### Crystals that contain indium: volume per atom and formation energy

We calculated the volume per atom and formation energy of 12 crystals that contain indium. The method was MACE-MPA-0, and the program was MACE. The mean atomic mass is derived from the formula of each crystal. It is not an output of the calculations.

| crystal | structure | volume per atom (Å³) | mean atomic mass (u) | formation energy (eV/atom) |
|---|---|---|---|---|
| In3Sb2As | P3m1 | 34.0 | 110 | −0.143 |
| In4SbAs3 | Cm | 31.3 | 101 | −0.207 |
| Eu3In4Pd4 | I-43m | 25.5 | 122 | −0.600 |
| ScInAg2S4 | P222_1 | 25.0 | 63 | −0.774 |
| CeIn3Hg2Rh | P-4m2 | 24.1 | 141 | −0.328 |
| GaInP2 | Pm | 23.8 | 62 | −0.306 |
| Al5InAs2P4 | Cm | 22.4 | 44 | −0.497 |
| CuInS2 | I-42d | 21.9 | 61 | −0.493 |
| ScInCu2 | Heusler | 16.7 | 72 | −0.316 |
| TaInGe2O6 | Fm-3m | 13.6 | 54 | −1.589 |
| Al3InCd2O8 | R-3m | 11.6 | 39 | −2.313 |
| Li7InO4 | Pmmm | 11.6 | 19 | −1.524 |

In this table, volume per atom and formation energy mostly rise together. A few crystals may depart from this. Compare ScInAg2S4 with ScInCu2. The volume per atom is 25.0 Å³ for ScInAg2S4 and 16.7 Å³ for ScInCu2. The formation energy, however, is −0.774 eV/atom for ScInAg2S4 and −0.316 eV/atom for ScInCu2, so that of ScInAg2S4 is lower. Another exception is found for Eu3In4Pd4 and GaInP2. The volume per atom of Eu3In4Pd4 is larger, at 25.5 Å³ compared with 23.8 Å³ for GaInP2. Yet the formation energy of Eu3In4Pd4 is lower, at −0.600 eV/atom compared with −0.306 eV/atom.